# Worked example: the work function and net spin moment per atom of films that contain cobalt

The following table gives calculated values for the work function and net spin moment per atom of 7 films that contain cobalt. The calculations were carried out in the unnamed code with r2SCAN+rVV10. It should be mentioned that the crystal structures were taken from an earlier relaxation with PBE.

```
crystal          crystal structure   film  work function (eV)  net moment per atom (μB)
Fe3CoNiPd(010)                Amm2  3.7 Å                 4.5                      2.05
GaCoAgO3(100)               Pmn2_1  4.0 Å                 4.2                      0.51
CoRh(11-20)                WC type  8.0 Å                 4.5                      1.53
Fe3Co2Ni(11-20)              P-3m1  4.0 Å                 4.8                      2.25
Fe2CoNi(010)                    Cm  3.8 Å                 4.1                      2.20
Co2PdPt(110)                  Pmmm  8.7 Å                 5.0                      1.23
MnCo2Ni(110)                  Pmm2  8.2 Å                 4.8                      2.01
```

Of the crystals in the table, Fe3Co2Ni(11-20) has the largest net spin moment per atom, 2.25 μB, and GaCoAgO3(100) has the smallest, 0.51 μB. Knowing the net spin moment per atom of a crystal in this table does not allow a reliable guess at its work function. Averaged over the 4 crystals that contain nickel, the net spin moment per atom comes to 2.13 μB, compared with 1.09 μB for the others.